# A table of band gap and effective hole mass for crystals that contain boron

For this table we took 8 crystals that contain boron and ran PW91 calculations in GPAW to get their band gap and effective hole mass. All the crystal structures had been relaxed beforehand with PBE, and those were the structures the calculations used. Unlike the other columns, the mean atomic mass needed no calculation, since the formula fixed it.

| crystal | band gap (eV) | mean atomic mass (u) | hole mass (mₑ) |
|---|---|---|---|
| GaB2As3 (Imm2) | 0.552 | 52.68 | 0.200 |
| Ga2BP3 (Pm) | 0.782 | 40.53 | 0.239 |
| AlGa3B2P6 (Pm) | 0.862 | 36.97 | 0.254 |
| AlGaBP3 (Pm) | 0.904 | 33.41 | 0.279 |
| Al3GaB2P6 (Pm) | 0.906 | 29.84 | 0.308 |
| AlInB2N4 (P3m1) | 0.619 | 27.43 | 0.612 |
| Al2BP3 (Pm) | 0.939 | 26.28 | 0.338 |
| Al5Ga2BN8 (P3m1) | 3.012 | 24.83 | 0.723 |

When we lined up mean atomic mass against band gap, the crystals with a higher mean atomic mass mostly had a smaller band gap, though not in every case. An exception we marked was AlGa3B2P6. Its mean atomic mass of 36.97 u was higher than the 27.43 u of AlInB2N4, but its band gap of 0.862 eV came out larger than the 0.619 eV of AlInB2N4.